Calculated volume per atom, band gap and density for crystals that contain selenium

For 13 crystals that contain selenium we calculated volume per atom, band gap and density with PBE+D3(BJ), using CP2K 2026.2, and collected the results in the table. Mean atomic masses are listed for reference. They follow from the formula alone.

| crystal | structure | mean atomic mass (u) | volume per atom (Å³) | band gap (eV) | density (g/cm³) |
|---|---|---|---|---|---|
| MgSe | rock salt | 52 | 20.540 | 1.651 | 4.2 |
| Cd6TeSe2S3 | P4/mmm | 88 | 22.554 | 0.000 | 6.5 |
| Sb2Se3 | Pnma | 96 | 26.847 | 0.702 | 5.9 |
| SnSe2 | Fd-3m | 92 | 26.990 | 0.151 | 5.7 |
| Sb2TeSeS | R3m | 96 | 27.016 | 0.428 | 5.9 |
| Cd2SeS | Pmc2_1 | 84 | 27.252 | 0.802 | 5.1 |
| GeSnSe3S | P1 | 77 | 27.469 | 1.169 | 4.6 |
| Zn2Hg2Te2SeS | Pmm2 | 112 | 27.977 | 0.000 | 6.7 |
| BiSb3Te2Se4 | Pm | 115 | 28.745 | 0.196 | 6.6 |
| Hg4Se3S | P-43m | 134 | 28.831 | 0.000 | 7.7 |
| RbLuSe2 | R-3m | 105 | 28.938 | 1.879 | 6.0 |
| CdPbTeSe | Amm2 | 132 | 29.146 | 0.000 | 7.5 |
| BiSe | P-3m1 | 144 | 29.316 | 0.000 | 8.2 |

Crystals with a larger band gap mostly have a lower density. Compare RbLuSe2 with SnSe2. With 1.879 eV, RbLuSe2 has a larger band gap than SnSe2 (0.151 eV), and still its density of 6.0 g/cm³ is higher than that of SnSe2, which is 5.7 g/cm³. For the 5 crystals that contain tellurium, the mean band gap is 0.125 eV. For all other crystals it is 0.794 eV.